## Films with (100) faces and their electron affinity, ionisation energy and minimum direct gap

Calculations with SIESTA at the BLYP level have now been completed for 10 films with (100) faces, and the table gives their electron affinity, ionisation energy and minimum direct gap. These results rest on structures relaxed earlier with PBE.

```
crystal          crystal structure                     film  electron affinity (eV)  ionisation energy (eV)  minimum direct gap (eV)
TiSiO4(100)                   Cmmm                   15.7 Å                     6.3                   7.224                    0.892
As2Te3(100)                   C2/m                   20.9 Å                     3.9                   4.417                    0.711
ScSnSe2I(100)                I-4m2                    9.0 Å                     4.0                   5.312                    1.360
ScAlGa2O6(100)                   –  12 Å, Sc at the surface                     2.9                   6.271                    3.368
Al2O3(100)                    C2/m                   17.4 Å                     2.2                   6.659                    4.652
Ga5Sb2As2P(100)               Imm2                    8.3 Å                     3.5                   4.451                    1.079
Sc2GeTe3Se(100)               Imm2                    8.7 Å                     3.8                   4.334                    0.587
Si5Ge(100)                   I-4m2          7.8 Å, H-capped                     3.1                   4.499                    1.414
Ga3SbAs2(100)                I-4m2                    4.2 Å                     3.5                   4.516                    0.993
Ga2InAsP2(100)                Imm2                    4.0 Å                     3.1                   4.949                    1.918
```

For electron affinity, the range runs from 2.2 eV for Al2O3(100) up to 6.3 eV for TiSiO4(100). In general, the electron affinity is smaller where the minimum direct gap is larger, with some exceptions.

Against this trend, TiSiO4(100) has a larger minimum direct gap than Sc2GeTe3Se(100) (0.892 eV and 0.587 eV), but its electron affinity of 6.3 eV is larger than the 3.8 eV of Sc2GeTe3Se(100). Another exception concerns ScSnSe2I(100) and Ga3SbAs2(100). With 1.360 eV against 0.993 eV, ScSnSe2I(100) has the larger minimum direct gap of the two, but its electron affinity (4.0 eV) is larger than that of Ga3SbAs2(100) (3.5 eV).